## Results for crystals of three elements: maximum zone-centre phonon frequency without LO shift, mean nearest-neighbour distance and minimum optical phonon frequency

Below are maximum zone-centre phonon frequency without LO shift, mean nearest-neighbour distance and minimum optical phonon frequency for 12 crystals of three elements, as obtained from calculations with PBE+D4 in VASP 6.6.1. The mean atomic mass follows directly from the composition and is not a calculation result.

| crystal | max. phonon at Γ, no LO shift (cm⁻¹) | mean atomic mass (u) | mean nearest-neighbour distance (Å) | min. optical phonon at Γ (cm⁻¹) |
|---|---|---|---|---|
| InBP2 (P-4m2) | 643.19 | 47 | 2.164 | 106 |
| ZnCdO2 (P3m1) | 528.30 | 52 | 2.033 | 63 |
| KCdF3 (cubic perovskite) | 420.50 | 42 | 2.408 | -30 |
| RbCdF3 (cubic perovskite) | 398.08 | 51 | 2.425 | 60 |
| CaIn2Si2 (P4mm) | 332.25 | 65 | 2.779 | 46 |
| CaCdBr4 (P2/m) | 223.92 | 79 | 2.827 | 50 |
| ZnCdSe2 (P3m1) | 209.34 | 84 | 2.507 | 35 |
| In2TeSe (R3m) | 206.78 | 109 | 2.755 | 35 |
| Zn2TeSe (P-4m2) | 195.97 | 84 | 2.517 | 52 |
| Ag3Br2Cl (P-3m1) | 167.20 | 86 | 2.817 | 37 |
| BaAg2Se2 (I4/mmm) | 164.68 | 102 | 2.889 | 52 |
| KAgI2 (P-3m1) | 137.45 | 100 | 3.168 | 51 |

The mean nearest-neighbour distance ranges from 2.033 Å for ZnCdO2 to 3.168 Å for KAgI2. Crystals with a larger mean nearest-neighbour distance tend to have a lower maximum zone-centre phonon frequency without LO shift. Compared with Zn2TeSe, CaCdBr4 has a larger mean nearest-neighbour distance (2.827 Å against 2.517 Å) but a higher maximum zone-centre phonon frequency without LO shift (223.92 cm⁻¹ against 195.97 cm⁻¹), contrary to the tendency. The comparison of CaIn2Si2 with ZnCdSe2 runs against the tendency too: mean nearest-neighbour distance is 2.779 Å for CaIn2Si2 and 2.507 Å for ZnCdSe2, so CaIn2Si2 has the larger mean nearest-neighbour distance, but maximum zone-centre phonon frequency without LO shift is 332.25 cm⁻¹ for CaIn2Si2 and 209.34 cm⁻¹ for ZnCdSe2, which makes it higher for CaIn2Si2.

In the phonon table, negative frequencies stand for imaginary ones. An imaginary frequency means that the structure is not stable in this form.